# Results for films that contain sulfur: ionisation energy and band gap

The table lists the ionisation energy and band gap of 10 films that contain sulfur. All values come from calculations with optB86b-vdW in VASP 6.6.1. Before these calculations, a relaxation with PBEsol fixed the crystal structures.

```
crystal	crystal structure	film	ionisation energy (eV)	band gap (eV)
Ge2TeS(11-20)	R3m	8.0 Å	4.926	0.74
Mg2SnS3(010)	Immm	8.2 Å	4.534	1.06
Sn2SeS(11-20)	R-3m	4.1 Å	4.967	1.22
HgS(10-10)	P3_221	11.9 Å	6.032	1.54
CdPbSeS(11-20)	R3m	4.1 Å	5.237	1.81
Mg2SeS(010)	Pmmn	21.3 Å	5.106	1.97
ZnCd4Se2S3(100)	Imm2	4.1 Å	6.017	2.08
MgCd2S3(11-20)	P3m1	6.1 Å	6.109	2.14
Al2S3(0001)	R-3c	8.2 Å	7.160	2.43
BaCSNCl(010)	P2_1/m	6.9 Å	5.522	3.65
```

The table shows a tendency for the ionisation energy to be higher when the band gap is larger. Against the trend, the ionisation energy of Mg2SeS(010) is lower than that of HgS(10-10), 5.106 eV against 6.032 eV, although its band gap is larger, 1.97 eV against 1.54 eV. The ionisation energy ranges from 4.534 eV for Mg2SnS3(010) to 7.160 eV for Al2S3(0001).